Comparing minimum direct gaps across crystals that contain gallium

In this section we compare 8 crystals that contain gallium. With DSH in VASP 6.6.1, we calculate their minimum direct gaps, which the table lists. The calculations use crystal structures that we relax beforehand with PBEsol. The column for mean atomic mass needs no calculation, since the formula alone determines it.

```
crystal           mean atomic mass (u)  minimum direct gap (eV)
GaBN2 (P3m1)                      27.1                     5.23
Al2GaN3 (Imm2)                    27.6                     5.18
ScGaN2 (Pmc2_1)                   35.7                     4.00
GaO (Immm)                        42.9                     3.88
Sc2GaInN4 (P2/m)                  41.3                     3.38
Al2GaP3 (Imm2)                    36.1                     2.74
Al2GaAs3 (Imm2)                   58.1                     2.43
Al2GaSb3 (Imm2)                   81.5                     1.74
```

Of all the crystals here, GaBN2 shows the largest minimum direct gap, at 5.23 eV, while Al2GaSb3 shows the smallest minimum direct gap, at 1.74 eV. Crystals with a higher mean atomic mass tend to have a smaller minimum direct gap. The trend breaks for GaO and Al2GaP3. Although the mean atomic mass of GaO is higher (42.9 u, compared with 36.1 u for Al2GaP3), the minimum direct gap of GaO is larger (3.88 eV, compared with 2.74 eV). If we split the table, the 4 crystals that contain nitrogen reach a mean minimum direct gap of 4.45 eV, and the rest reach 2.70 eV.